Films with (11-20) faces: minimum direct gap and electron affinity

Using VASP 6.6.1 with PW91, we calculated the minimum direct gap and electron affinity of 6 films with (11-20) faces. The results are tabulated here. All structures had previously been relaxed at the PBEsol level.

```
crystal            crystal structure             film  minimum direct gap (eV)  electron affinity (eV)
GaAlP2(11-20)                    R3m            7.7 Å                     1.70                   4.319
Si3Ge(11-20)                     R3m  7.8 Å, H-capped                     1.20                   3.534
AgInTe2(11-20)                   R3m            4.4 Å                     1.01                   3.907
Li2AlCuAs2(11-20)                R3m            8.3 Å                     0.96                   3.405
Hg3Te2Se(11-20)                 P3m1            9.0 Å                     0.59                   4.428
VGaC2(11-20)                  P6_3mc            8.3 Å                     0.49                   4.128
```

Among all entries, Hg3Te2Se(11-20) has the largest electron affinity at 4.428 eV, while Li2AlCuAs2(11-20) has the smallest at 3.405 eV. The tabulated values show no consistent link between minimum direct gap and electron affinity.